Calculations with VASP at the HSE06 level furnish the gap between filled and empty levels and maximum atomic spin moment of the 10 point defects in crystals that contain oxygen collected in the following table. Structural relaxation had been carried out in advance with PBE.

| crystal | crystal structure | defect | gap between filled and empty levels (eV) | max. spin moment of an atom (μB) |
|---|---|---|---|---|
| CuScO2 | R-3m | H interstitial, cell of 29 atoms | 1.477 | 0.2 |
| MgO | wurtzite | Mg vacancy, cell of 35 atoms | 0.016 | 0.4 |
| Cu2O | Pn-3m | Mn-doped, cell of 48 atoms | 0.590 | 4.2 |
| GaAgO2 | P6_3/mmc | Ga vacancy, cell of 31 atoms | 0.000 | 0.4 |
| SnO2 | – | 25% In, sheet | 0.116 | 0.2 |
| LaYO3 | P3m1 | 25% Ti, −1.2% biaxial strain in the (0001) plane | 1.314 | 0.5 |
| MgZnO2 | R-3m | N-doped, cell of 32 atoms | 0.000 | 0.5 |
| Y2O3 | R-3c | Hg-doped, cell of 30 atoms | 0.434 | 0.1 |
| BaO2 | I4/mmm | 25% Cl | 0.091 | 0.7 |
| BaTiO3 | P4mm | Ba vacancy, cell of 29 atoms | 0.283 | 0.4 |

As far as these crystals are concerned, the gap between filled and empty levels and the maximum atomic spin moment seem to vary independently.